Calculated values: densities of states near the Fermi level of crystals that contain osmium

This table covers 10 crystals that contain osmium. Their densities of states near the Fermi level were obtained from calculations with PBE in FLEUR MaX-R8.1. A relaxation with PBEsol preceded these calculations and supplied the crystal structures. The mean atomic mass is given by the composition alone and requires no calculation of the crystal.

```
crystal,DOS within 0.2 eV of the Fermi level (states/eV per atom),mean atomic mass (u)
OsB2 (Pmmn),0.20,70.62
OsO2 (rutile),0.46,74.08
Nb3Os (Pm-3n),0.66,117.24
TiOs (CsCl type),0.21,119.05
OsMo3 (Pm-3n),1.01,119.52
IrOsGe (P4/nmm),1.05,151.69
Ta4Fe2IrOs (R-3m),0.81,152.24
HoOs2Sn2 (I4/mmm),4.24,156.56
HoOs2Pb2 (I4/mmm),4.36,191.96
HgOs4Pb (P-6m2),1.17,194.78
```

HoOs2Pb2 shows the highest density of states near the Fermi level in the table (4.36 states/eV per atom), while OsB2 shows the lowest density of states near the Fermi level (0.20 states/eV per atom). On the whole, the density of states near the Fermi level increases with the mean atomic mass, though the trend admits exceptions. One departure from the trend concerns TiOs and OsO2. The mean atomic mass is 119.05 u for TiOs and 74.08 u for OsO2, while the density of states near the Fermi level is 0.21 states/eV per atom and 0.46 states/eV per atom respectively, so the density of states near the Fermi level of TiOs is lower. Although their mean atomic mass is almost equal (191.96 u for HoOs2Pb2, 194.78 u for HgOs4Pb), the two crystals differ markedly in density of states near the Fermi level, with 4.36 states/eV per atom and 1.17 states/eV per atom.